## Density of states near the Fermi level and Fermi velocity across a set of crystals of two elements

For 12 crystals of two elements, we collect here the density of states near the Fermi level and Fermi velocity as calculated with PBEsol+D3(BJ) using GPAW. The crystal structures had been relaxed beforehand with PBEsol. Only the mean atomic mass is not computed here. It is fixed by the formula of each crystal.

| crystal | structure | DOS within 0.2 eV of the Fermi level (states/eV per atom) | mean atomic mass (u) | mean Fermi velocity (×10⁵ m/s) |
|---|---|---|---|---|
| LiC | zinc blende | 1.125 | 9.5 | 3.66 |
| SrMg | CsCl type | 0.863 | 56.0 | 4.78 |
| Li3Sb | P4/mmm | 0.457 | 35.6 | 5.54 |
| LiC | rock salt | 0.559 | 9.5 | 5.54 |
| CuS | P4_2/mmc | 0.378 | 47.8 | 6.44 |
| ZnTe | rock salt | 0.480 | 96.5 | 6.53 |
| InBi | P4/nmm | 0.291 | 161.9 | 6.61 |
| LiC | WC type | 0.334 | 9.5 | 8.86 |
| InBi | P4/mmm | 0.532 | 161.9 | 9.80 |
| Al2Cu | antifluorite | 0.272 | 39.2 | 11.83 |
| MgAg | CsCl type | 0.274 | 66.1 | 12.81 |
| MgHg | CsCl type | 0.338 | 112.4 | 14.34 |

The density of states near the Fermi level spans from 0.272 states/eV per atom for Al2Cu up to 1.125 states/eV per atom for LiC (zinc blende). Looking down the table, the crystals with a higher Fermi velocity mostly show a lower density of states near the Fermi level. Not every crystal follows this pattern. Compare InBi (P4/mmm) and CuS, whose Fermi velocity values are 9.80 ×10⁵ m/s and 6.44 ×10⁵ m/s, respectively. Although the Fermi velocity of InBi (P4/mmm) is higher, its density of states near the Fermi level (0.532 states/eV per atom) is higher than that of CuS (0.378 states/eV per atom). MgHg and InBi (P4/nmm) also go against the tendency. With 14.34 ×10⁵ m/s, MgHg has the higher Fermi velocity of the two (InBi (P4/nmm): 6.61 ×10⁵ m/s), but its density of states near the Fermi level of 0.338 states/eV per atom is higher than the 0.291 states/eV per atom found for InBi (P4/nmm).